The following table gives the calculated minimum optical phonon frequency, maximum zone-centre phonon frequency without LO shift, band gap and volume per atom of 14 crystals that contain oxygen. The calculations were carried out with PBEsol in VASP.

```
crystal            min. optical phonon at Γ (cm⁻¹)  max. phonon at Γ, no LO shift (cm⁻¹)  band gap (eV)  volume per atom (Å³)
LiO (C2/m)                                  215.96                                879.78           2.60                  8.83
PtAs2O6 (P-31m)                             162.97                                569.13           0.00                 10.64
TaO (Pm-3m)                                 114.46                                529.37           0.00                 12.29
Li4YTaO6 (C2)                                96.07                                751.25           3.96                 10.13
SiSn2PbO8 (Cmmm)                             84.34                                756.78           0.18                 11.42
LuAgO2 (R-3m)                                77.86                                619.97           2.16                 15.41
Bi2TeO2 (I4/mmm)                             54.75                                395.65           0.00                 19.89
NaSr2ClO6 (Fm-3m)                            31.49                                694.60           1.12                 11.54
Ga2Cd3O6 (R3m)                               24.55                                564.38           0.00                 13.23
CsMo2BiO8 (P-3m1)                            23.54                                940.73           3.48                 21.79
NbInO4 (P-4m2)                              -58.63                                651.25           2.00                 11.15
LuScAl2O6 (Imm2)                            -77.89                                757.52           3.80                  9.71
Ba2YNbO6 (Fm-3m)                           -103.16                                798.59           2.99                 14.94
K2NbVO6 (Fm-3m)                            -353.58                                845.37           0.55                 11.71
```

As a rule, though not without exceptions, the crystals with the higher maximum zone-centre phonon frequencies without LO shift are also those with the larger band gaps. Comparison of LiO with Li4YTaO6 shows a departure from this pattern. The maximum zone-centre phonon frequency without LO shift of LiO is higher (879.78 cm⁻¹ compared with 751.25 cm⁻¹), whereas its band gap is smaller (2.60 eV compared with 3.96 eV). Band gaps calculated with PBEsol are usually smaller than measured ones. Where a phonon frequency appears as negative in the table, an imaginary frequency is meant, and the structure is thereby shown not to be stable in this form. Calculations of this kind do not show whether all of these crystals can be made, and some of them exist only on paper.